In this experiment 13 crystals that contain phosphorus were calculated with PET-OMat-S in UPET, and their estimated Vickers hardness and longitudinal speed of sound are set out below.

```
crystal            estimated Vickers hardness (GPa)  longitudinal speed of sound (km/s)
Al4AsP2N (Pm)                                   7.0                                 7.1
Al8GaInP10 (Pm)                                 6.9                                 7.1
Ga5P4N (Imm2)                                   8.3                                 6.0
Al6Sb2AsP3 (C2)                                 5.5                                 5.9
Ga5As4P (I-4)                                   6.1                                 4.9
Ga3In3SbP5 (Pm)                                 5.1                                 4.8
AlIn6As2P5 (R3m)                                4.6                                 4.6
In4As2PN (P1)                                   4.3                                 4.2
In4As3P (I-42m)                                 4.1                                 4.1
In3SbP2 (Pmm2)                                  3.9                                 4.1
In5As4P (R3m)                                   4.1                                 4.1
In4SbAsP2 (I-42m)                               3.7                                 4.0
In5SbAs3P (R3m)                                 3.5                                 3.9
```

The longitudinal speed of sound and the estimated Vickers hardness broadly go together: crystals whose longitudinal speed of sound is higher mostly have a higher estimated Vickers hardness. An exception is Al8GaInP10: its longitudinal speed of sound is higher than that of Ga5P4N (7.1 km/s against 6.0 km/s), yet its estimated Vickers hardness is lower (6.9 GPa against 8.3 GPa).